## Calculated maximum gap near the Fermi level and maximum atomic spin moment for titanium-doped crystals that contain oxygen

The table lists maximum gap near the Fermi level and maximum atomic spin moment for 7 titanium-doped crystals that contain oxygen. All values were calculated at the PBEsol level with VASP 6.6.1.

```
crystal    crystal structure                      defect  max. gap near the Fermi level (eV)  max. spin moment of an atom (μB)
LuYTa2O8                  P2  Ti-doped, cell of 24 atoms                               3.606                              0.11
LiNbO3                   R3c  Ti-doped, cell of 40 atoms                               3.290                              0.14
Ba4Nb2O9              P6_3/m  Ti-doped, cell of 30 atoms                               3.545                              0.16
ScAlO3                   R32  Ti-doped, cell of 40 atoms                               3.330                              0.70
Sc2AlInO6                 R3  Ti-doped, cell of 40 atoms                               3.698                              0.74
Y2Ge2O7                 C2/m  Ti-doped, cell of 33 atoms                               3.808                              0.83
CuCrO2                  C2/m  Ti-doped, cell of 32 atoms                               0.875                              2.67
```

The largest value of maximum atomic spin moment belongs to Ti-doped CuCrO2 (2.67 μB), the smallest to Ti-doped LuYTa2O8 (0.11 μB). Maximum atomic spin moment and maximum gap near the Fermi level show no clear relation in this table.